A table of mean nearest-neighbour distance and density for crystals of space group Pmm2 that contain arsenic

For 13 crystals of space group Pmm2 that contain arsenic, the mean nearest-neighbour distance and density were calculated with r2SCAN in VASP 6.6.1, and the results are collected below. The column with the mean atomic mass comes from the formula of each crystal, not from the calculations.

```
crystal      mean atomic mass (u)  mean nearest-neighbour distance (Å)  density (g/cm³)
GaIn3Sb3As                    107                                2.721             5.55
TaNb3Sb2As2                   107                                2.683             9.11
In4AsP3                        78                                2.567             4.93
GaAl3As4                       56                                2.427             4.21
AlGa3As3P                      61                                2.424             4.61
GaIn3As3N                      82                                2.422             5.81
Al4As3P                        45                                2.417             3.39
AlGaAsP                        51                                2.401             3.90
In4B4Sb5As3                    84                                2.394             5.82
CoIrAsP                        89                                2.365            10.39
GaBSbAs                        69                                2.294             5.60
In4AsN3                        72                                2.236             6.57
AlGaAsN                        46                                2.097             4.80
```

Of the crystals in the table, CoIrAsP has the highest density, at 10.39 g/cm³, while Al4As3P has the lowest, at 3.39 g/cm³. The mean atomic mass and the density largely go together: a higher mean atomic mass usually comes with a higher density.

GaIn3Sb3As and In4AsN3 provide a counterexample. The mean atomic mass of GaIn3Sb3As is higher (107 u against 72 u), but the density of GaIn3Sb3As is lower (5.55 g/cm³ against 6.57 g/cm³). Although the atoms of GaIn3Sb3As are heavier, it is the less dense of the two, because they take up more room: 31.954 Å³ per atom against 18.213 Å³ for In4AsN3. Since density is the mean atomic mass divided by the volume per atom, the larger volume outweighs the heavier mass. A mean density of 4.18 g/cm³ belongs to the 5 crystals that contain aluminium, and one of 6.72 g/cm³ to all the others.